The refractive index and band gap of crystals that contain strontium

Using AM05 in VASP, we obtain the refractive index and band gap of 8 crystals that contain strontium. The table below lists the results. Before these calculations, the crystal structures are relaxed with r2SCAN. The mean atomic mass is given by the formula and is not a calculated result.

| crystal | mean atomic mass (u) | long-wavelength refractive index | band gap (eV) |
|---|---|---|---|
| SrO2 (Cmcm) | 40 | 1.678 | 2.6 |
| SrO (rock salt) | 52 | 1.959 | 3.2 |
| BaSr3O4 (Pm-3m) | 58 | 1.986 | 2.5 |
| BaSrO2 (P4/mmm) | 64 | 2.009 | 2.2 |
| Ba3SrO4 (Pm-3m) | 70 | 2.030 | 2.1 |
| SrSnO3 (Imma) | 51 | 2.064 | 1.9 |
| Sr2Cu2SeSF2 (P4mm) | 56 | 2.401 | 1.4 |
| SrCaTi2O6 (I-42m) | 32 | 2.537 | 2.1 |

The band gap and the refractive index largely run against each other: a larger band gap usually comes with a lower refractive index. Compared with SrSnO3, SrCaTi2O6 has a larger band gap, 2.1 eV against 1.9 eV, but a refractive index that is higher, 2.537 against 2.064. SrO has the largest band gap in the table, 3.2 eV, and Sr2Cu2SeSF2 has the smallest, 1.4 eV.